### Crystals of space group R3m that contain phosphorus compared by bulk modulus, estimated Vickers hardness and maximum zone-centre phonon frequency without LO shift

Below are 9 crystals of space group R3m that contain phosphorus with their bulk modulus, estimated Vickers hardness and maximum zone-centre phonon frequency without LO shift. The values come from PET-OMat-S calculations in UPET 0.3.1.

```
crystal,bulk modulus (GPa),estimated Vickers hardness (GPa),"max. phonon at Γ, no LO shift (cm⁻¹)"
GaIn2B2P5,79,6.03,711.17
Al3GaInP5,76,6.58,454.31
Ga5AsP4,72,7.12,369.31
Al7As5P2,71,6.25,438.66
Ga7As5P2,64,6.11,349.08
AlIn6As2P5,57,4.59,361.10
In7As5P2,51,4.12,298.98
In4SbAsP2,47,3.74,295.73
In5Sb4P,40,2.77,280.53
```

There is a general tendency for the bulk modulus to increase with the maximum zone-centre phonon frequency without LO shift. Compare Al7As5P2 with Ga5AsP4: the maximum zone-centre phonon frequency without LO shift is 438.66 cm⁻¹ and 369.31 cm⁻¹ respectively, so Al7As5P2 has the higher maximum zone-centre phonon frequency without LO shift, yet its bulk modulus is lower (71 GPa against 72 GPa). The mean maximum zone-centre phonon frequency without LO shift is 470.97 cm⁻¹ over the 4 crystals that contain gallium and 335.00 cm⁻¹ over the remainder. The maximum zone-centre phonon frequency without LO shift ranges from 280.53 cm⁻¹ for In5Sb4P to 711.17 cm⁻¹ for GaIn2B2P5.